# Calculated elastic constant C44 and Debye temperature for crystals that contain iron

Values of elastic constant C44 and Debye temperature were calculated for 9 crystals that contain iron using SevenNet-l3i5 in SevenNet and are tabulated here.

| crystal | structure | C44 (GPa) | elastic Debye temperature (K) |
|---|---|---|---|
| Ta2MnFe | P4/mmm | 27.98 | 214 |
| TaFeSb | half-Heusler | 50.79 | 294 |
| TiTaFe2 | Heusler | 47.71 | 296 |
| FeRhGe | P-62m | 58.48 | 300 |
| Fe7Cu | Fm-3m | 87.80 | 301 |
| MnFePd6 | Fm-3m | 92.21 | 344 |
| FeIr3 | Cu3Au type | 187.64 | 376 |
| MnFeCo3Ni3 | P4mm | 125.90 | 449 |
| MnFeNi | P3m1 | 111.78 | 538 |

In general, a higher elastic constant C44 goes with a higher Debye temperature in this table. Compare FeIr3 and MnFeNi: the elastic constant C44 is 187.64 GPa for FeIr3 and 111.78 GPa for MnFeNi, so FeIr3 has the higher elastic constant C44. Its Debye temperature is nevertheless lower, at 376 K against 538 K.

A mean elastic constant C44 of 42.16 GPa is found for the 3 crystals that contain tantalum. The other crystals average 110.63 GPa. At 187.64 GPa, the elastic constant C44 of FeIr3 is the highest in the set. The elastic constant C44 of Ta2MnFe, 27.98 GPa, is the lowest.